For 6 crystals that contain oxygen, the electronic permittivity, birefringence and band gap are given in the following table. The values were obtained from calculations with LDA in Quantum ESPRESSO. A different method, r2SCAN, had been used to relax the crystal structures before these calculations were made. It should be kept in mind that the mean atomic mass follows from the formula and is not a result of the calculations.

| crystal | electronic relative permittivity | birefringence, extraordinary less ordinary index | mean atomic mass (u) | band gap (eV) |
|---|---|---|---|---|
| KTaO3 (R-3) | 3.6 | -0.27 | 53.6 | 4.6 |
| ZnO2 (Pa-3) | 4.2 | 0.00 | 32.5 | 2.2 |
| KNbO3 (R3m) | 5.3 | -0.11 | 36.0 | 2.3 |
| KTaO3 (cubic perovskite) | 5.5 | 0.00 | 53.6 | 2.1 |
| PbTiO3 (P4mm) | 6.6 | -0.09 | 60.6 | 1.8 |
| TiO2 (I4_1/amd) | 6.7 | -0.11 | 26.6 | 2.0 |

When the crystals are compared in pairs, the one with the larger band gap usually has the lower electronic permittivity. Not all crystals follow the trend, as KNbO3 and ZnO2 show. The band gap is larger for KNbO3 (2.3 eV versus 2.2 eV), but the electronic permittivity of KNbO3, 5.3, is higher than that of ZnO2, 4.2.